Table of substitution energy and density of states near the Fermi level for point defects in crystals that contain sulfur

Calculations with PBEsol in GPAW 26.7.0 gave the substitution energy and density of states near the Fermi level of 6 point defects in crystals that contain sulfur, which are collected in this table.

| crystal | crystal structure | defect | substitution energy (eV) | DOS within 0.4 eV of the Fermi level (states/eV per atom) |
|---|---|---|---|---|
| Hg2TeS | R3m | Sb-doped, cell of 28 atoms | 0.83 | 0.2 |
| Ga2FeS4 | – | Sb-doped, sheet, cell of 28 atoms | 0.68 | 0.4 |
| NiS2 | Pa-3 | Cl-doped, cell of 24 atoms | 0.48 | 0.7 |
| Ti2CuS4 | spinel | Ga-doped, cell of 28 atoms | 0.05 | 0.5 |
| TaS2 | – | Cl-doped, sheet, cell of 36 atoms | -0.50 | 0.4 |
| Cu3SbS4 | I-42m | Sn-doped, cell of 32 atoms | -1.00 | 0.3 |

Sorting the crystals by density of states near the Fermi level did not bring the substitution energies into any clear order. No crystal in the table had a density of states near the Fermi level above that of Cl-doped NiS2, which was 0.7 states/eV per atom, or below that of Sb-doped Hg2TeS, which was 0.2 states/eV per atom.

Defect energies were for neutral defects, with atoms exchanged with the pure elements.